Exercise: density of states near the Fermi level and volume per atom across crystals of space group P-6m2

Consider 17 crystals of space group P-6m2. For each of them, density of states near the Fermi level and volume per atom were calculated with PBEsol, using Quantum ESPRESSO 7.5, and the results are collected in the table.

```
crystal    DOS within 0.2 eV of the Fermi level (states/eV per atom)  volume per atom (Å³)
Mn3N                                                             0.7                 8.936
MgCuO2                                                           0.4                10.810
Ti2GeO3                                                          0.7                10.900
Nb2CN                                                            0.5                10.958
Mn3Fe3Ge2                                                        0.9                11.434
MgNi4Ge                                                          0.6                11.700
CuScO2                                                           0.3                11.984
Ga2CuSnN4                                                        0.2                12.070
Ti4AlAsC2                                                        0.5                13.289
RhRu9                                                            0.8                13.325
RhRu5                                                            0.9                13.344
ScV2IN2                                                          0.7                13.556
V3Pt2Re3                                                         1.2                14.069
Pd4SiGe                                                          0.5                14.237
Sc2PdSO3                                                         0.5                14.314
ScTi6Ta                                                          1.1                17.485
Y2MgGeS6                                                         0.4                22.810
```

Within this table, density of states near the Fermi level and volume per atom show no clear relation.